## The maximum zone-centre phonon frequency without LO shift, density and minimum optical phonon frequency of crystals that contain lead

Using the unnamed code and PBEsol, we calculated the maximum zone-centre phonon frequency without LO shift, density and minimum optical phonon frequency for 10 crystals that contain lead, and the table shows the results.

\begin{tabular}{lrrrr}
\hline
crystal & structure & max. phonon at Γ, no LO shift (cm⁻¹) & density (g/cm³) & min. optical phonon at Γ (cm⁻¹) \\
\hline
LaNbPb2O6 & Fm-3m & 828.10 & 7.82 & -220 \\
Tl2Pb3O5F2 & I4/mmm & 580.08 & 9.49 & -211 \\
HfTiPb2O6 & P2\_1/c & 806.58 & 9.51 & -192 \\
TiSnPb2O6 & P4/mmm & 741.06 & 8.79 & -176 \\
CdPbTeS & Pmm2 & 123.25 & 7.49 & -90 \\
Mg2PbTe2Se & Cm & 282.12 & 4.89 & 16 \\
MgCdPb2Sb4 & I-4 & 252.75 & 6.01 & 26 \\
MgPbAsP & I2\_12\_12\_1 & 336.03 & 5.09 & 49 \\
ZnCu2PbSe4 & I-4 & 206.98 & 6.35 & 56 \\
CaPbO3 & R-3 & 535.75 & 6.82 & 100 \\
\hline
\end{tabular}

A higher density mostly comes with a lower minimum optical phonon frequency. The trend does not hold for CaPbO3 and Mg2PbTe2Se. With 6.82 g/cm³ against 4.89 g/cm³, CaPbO3 is the one whose density is higher, but its minimum optical phonon frequency is higher (100 cm⁻¹ against 16 cm⁻¹). No crystal in the table exceeds the density of HfTiPb2O6, at 9.51 g/cm³, and none falls below that of Mg2PbTe2Se, at 4.89 g/cm³. Split the table in two. The 3 crystals that contain magnesium average 5.33 g/cm³ in density, the others 8.04 g/cm³. If you spot a negative phonon frequency in the table, read it as an imaginary frequency. Its presence means the structure is not stable as it stands. These calculations say nothing about whether each crystal can be made in practice. Some of them exist only on paper.